**A comparison of maximum shift of a host atom, defect formation energy, maximum atomic spin moment and maximum gap near the Fermi level across point defects in crystals that contain calcium**

Using r2SCAN in the unnamed code, I worked out the maximum shift of a host atom, defect formation energy, maximum atomic spin moment and maximum gap near the Fermi level for 9 point defects in crystals that contain calcium, and these calculated values make up the table below.

| crystal | crystal structure | defect | max. shift of a host atom (Å) | defect formation energy (eV) | max. spin moment of an atom (μB) | max. gap near the Fermi level (eV) |
|---|---|---|---|---|---|---|
| CaMo2PbO8 | I-4 | Mo vacancy (site 2 of 2), cell of 23 atoms | 0.71 | 15.24 | 0.80 | 1.301 |
| CaGe2O5 | P-1 | Ge vacancy (site 3 of 3), cell of 31 atoms | 0.54 | 11.87 | 0.83 | 2.208 |
| CaCN2 | R-3m | Cu interstitial, cell of 53 atoms | 0.20 | 3.89 | 0.04 | 1.977 |
| CaSO4 | Cmcm | Ca vacancy, cell of 47 atoms | 0.16 | 12.17 | 0.13 | 6.883 |
| CaGa2O4 | spinel | Ca vacancy, cell of 27 atoms | 0.11 | 9.13 | 0.48 | 2.252 |
| SrCa2F6 | I4/mmm | F vacancy (10-fold site), cell of 35 atoms | 0.06 | 6.95 | 0.03 | 5.841 |
| Ca2VO3 | C2/m | O vacancy (next to 3 Ca and 3 V), cell of 47 atoms | 0.05 | 6.37 | 2.33 | 1.462 |
| CsCaH3 | R-3m | H vacancy, −1% biaxial strain in the (111) plane, cell of 44 atoms | 0.04 | 1.37 | 0.03 | 2.515 |
| CaF2 | fluorite | F vacancy, cell of 23 atoms | 0.01 | 0.67 | 0.03 | 5.763 |

The Mo vacancy in CaMo2PbO8 comes out with the largest maximum shift of a host atom in the table, 0.71 Å, whilst the F vacancy in CaF2 has the smallest maximum shift of a host atom, 0.01 Å. There is a general tendency for the defect formation energy to be higher where the maximum shift of a host atom is larger.

The Cu interstitial in CaCN2 goes against this. Its maximum shift of a host atom is larger than that of the Ca vacancy in CaGa2O4 (0.20 Å against 0.11 Å), yet its defect formation energy is lower (3.89 eV against 9.13 eV). The mean maximum shift of a host atom is 0.31 Å for the 5 crystals that contain oxygen and 0.08 Å for all the others.